### Crystals of three elements: band gap and effective hole mass

Here are band gap and effective hole mass for 8 crystals of three elements. All values come from LDA calculations run in GPAW. All geometries had been relaxed with PBE before this step.

| crystal | structure | band gap (eV) | hole mass (mₑ) |
|---|---|---|---|
| LiPSe2 | Cc | 0.8 | 0.6 |
| Zr3GeO8 | P2/m | 1.9 | 2.0 |
| TiGeO4 | P-42_1m | 1.3 | 1.7 |
| Sr3Se2S | P-6m2 | 2.1 | 0.9 |
| SrPb2Cl6 | I4/mmm | 1.7 | 2.6 |
| LiCuO | Cmme | 1.1 | 0.9 |
| ScCuS2 | I-42d | 1.1 | 1.3 |
| Si9SnC2 | P3 | 0.6 | 0.3 |

Roughly speaking, band gap follows effective hole mass: a larger effective hole mass mostly goes with a larger band gap. TiGeO4 and Sr3Se2S don't fit this. The effective hole mass of TiGeO4 is larger (1.7 mₑ vs. 0.9 mₑ), but its band gap of 1.3 eV is smaller than the 2.1 eV of Sr3Se2S. SrPb2Cl6 comes out with the largest effective hole mass, 2.6 mₑ. The smallest effective hole mass belongs to Si9SnC2, at 0.3 mₑ.